The table gives the maximum shift of a host atom and outward shift of the neighbours of 12 point defects in crystals that contain aluminium, all of which I computed at the r2SCAN+D3(BJ) level using the unnamed plane-wave code.

```
crystal	crystal structure	defect	max. shift of a host atom (Å)	mean outward shift of neighbours (Å)
Al4Se3S	P3m1	Al vacancy (site 2 of 4), cell of 31 atoms	1.249	-0.654
AlB2PN2	Cm	N vacancy (next to 2 B), cell of 35 atoms	0.595	0.184
Al4Ga2P3N3	P3m1	N vacancy (site 1 of 3), cell of 47 atoms	0.423	-0.023
Al3Ga2Sb3P2	R3m	Ga vacancy (site 1 of 2), cell of 39 atoms	0.321	-0.235
AlBN2	Pmc2_1	N vacancy (next to 2 Al and 2 B), cell of 63 atoms	0.266	0.007
Al2Se5	C2/m	Se vacancy (3-fold site), cell of 41 atoms	0.260	-0.155
Al4SnO8	C2/m	O vacancy (next to 4 Al), cell of 38 atoms	0.233	-0.035
AlIn5N6	P3m1	N vacancy (site 6 of 6), cell of 35 atoms	0.165	0.165
YAl6GaIn4N12	P1	Ga-on-In antisite (site 1 of 4), cell of 24 atoms	0.159	-0.148
AlGa3In3Sb7	R3m	In-on-Ga antisite (site 2 of 3), cell of 42 atoms	0.158	0.129
AlIn5As6	Cm	Al-on-As antisite (site 1 of 6), cell of 24 atoms	0.078	0.025
TiNbAl2Ru4	R-3m	Ti vacancy, cell of 31 atoms	0.035	-0.034
```

Within this table, the maximum shift of a host atom and the outward shift of the neighbours appear to be unrelated. The maximum shift of a host atom ranges from 0.035 Å for the Ti vacancy in TiNbAl2Ru4 to 1.249 Å for the Al vacancy in Al4Se3S.